# Volume per atom, net spin moment per atom and formation energy of crystals of space group Fm-3m

Take 7 crystals of space group Fm-3m. Their volume per atom, net spin moment per atom and formation energy, as listed below, were obtained from PBE calculations in VASP.

| crystal | volume per atom (Å³) | net moment per atom (μB) | formation energy (eV/atom) |
|---|---|---|---|
| Hf6Be15Co8 | 11.25 | 0.000 | -0.335 |
| Co16W6SiGe6 | 12.19 | 0.000 | -0.067 |
| V6Ni7Si16 | 12.39 | 0.000 | -0.216 |
| Mg6Ni16Si7 | 12.40 | 0.000 | -0.547 |
| V6Ga16Co6Rh | 13.91 | 0.048 | -0.201 |
| Nb6Zn15Fe8 | 14.68 | 0.337 | 0.028 |
| Sc11Co3Ir | 19.38 | 0.000 | -0.308 |

In the table, Nb6Zn15Fe8 has the highest formation energy. That value is 0.028 eV/atom. At the other end sits Mg6Ni16Si7, with -0.547 eV/atom. The formation energy and the net spin moment per atom tend to move together. A higher formation energy usually comes with a larger net spin moment per atom. There can be exceptions. Not every pair follows this. For Co16W6SiGe6, the formation energy is -0.067 eV/atom, above the -0.201 eV/atom of V6Ga16Co6Rh. But the net spin moment per atom of Co16W6SiGe6 is 0.000 μB, which is smaller than the 0.048 μB of V6Ga16Co6Rh.